# Calculated substitution energy and density of states near the Fermi level of silver-doped crystals

PBEsol calculations in the unnamed code give the substitution energy and density of states near the Fermi level of the 7 silver-doped crystals listed here.

```
crystal,crystal structure,defect,substitution energy (eV),DOS within 0.4 eV of the Fermi level (states/eV per atom)
Ba3Zn2Au2P4,P-3m1,"Ag-doped, cell of 44 atoms",0.280,0.12
LiHg3,P6_3/mmc,"Ag-doped, +1.2% biaxial strain in the (0001) plane, cell of 24 atoms",1.168,0.28
ZnAl4Ni,I422,"Ag-doped, cell of 24 atoms",0.306,0.39
Y3Pt4,R-3,"Ag-doped, cell of 28 atoms",1.594,0.47
ZnCuS2,P3m1,"Ag-doped, +2% biaxial strain in the (0001) plane, cell of 36 atoms",0.502,0.50
Ir3Mo,P6_3/mmc,"Ag-doped, cell of 24 atoms",2.094,0.66
Ti2Pd,I4/mmm,"Ag-doped, cell of 27 atoms",1.440,0.78
```

A higher density of states near the Fermi level tends to go with a higher substitution energy. Against this tendency, Ag-doped ZnAl4Ni has a higher density of states near the Fermi level than Ag-doped LiHg3 (0.39 states/eV per atom against 0.28 states/eV per atom) and yet a lower substitution energy (0.306 eV against 1.168 eV). At 2.094 eV, the substitution energy of Ag-doped Ir3Mo is the highest in the table. At 0.280 eV, that of Ag-doped Ba3Zn2Au2P4 is the lowest.

The defects are neutral, and their energies refer to atoms exchanged with the pure elements.